The table below lists the effective electron mass, band gap and effective hole mass I have calculated so far for 8 crystals that contain zirconium, using WC in GPAW 26.7.0. The starting point was a set of structures relaxed earlier with PBEsol. The column of mean atomic mass is derived from the formula of each crystal rather than calculated.

<table>
<tr><th>crystal</th><th>electron mass (mₑ)</th><th>band gap (eV)</th><th>hole mass (mₑ)</th><th>mean atomic mass (u)</th></tr>
<tr><td>ZrGeSn2O8 (Pm)</td><td>0.3</td><td>1.40</td><td>1.6</td><td>44.1</td></tr>
<tr><td>Zr2GeSnO8 (P2/m)</td><td>0.4</td><td>1.74</td><td>1.8</td><td>41.8</td></tr>
<tr><td>ZrGe2SnO8 (C222)</td><td>0.4</td><td>2.07</td><td>3.4</td><td>40.3</td></tr>
<tr><td>Zr3GeO8 (P2/m)</td><td>0.6</td><td>2.30</td><td>1.9</td><td>39.5</td></tr>
<tr><td>ZrGeO4 (Pmn2_1)</td><td>0.4</td><td>1.93</td><td>1.8</td><td>38.0</td></tr>
<tr><td>ZrSiC2 (P3m1)</td><td>0.5</td><td>0.57</td><td>0.7</td><td>35.8</td></tr>
<tr><td>CaZrAl2O6 (R32)</td><td>1.8</td><td>3.71</td><td>1.0</td><td>28.1</td></tr>
<tr><td>ZrSi7C8 (P3m1)</td><td>1.0</td><td>0.80</td><td>0.9</td><td>24.0</td></tr>
</table>

I see a general tendency for a larger effective electron mass to go with a lower mean atomic mass. The trend fails for Zr3GeO8 and ZrGeO4. Zr3GeO8 leads in effective electron mass, 0.6 mₑ to 0.4 mₑ, and yet its mean atomic mass of 39.5 u is higher than the 38.0 u of ZrGeO4. These results do not establish that all of the crystals can be made. Some of them exist so far only on paper.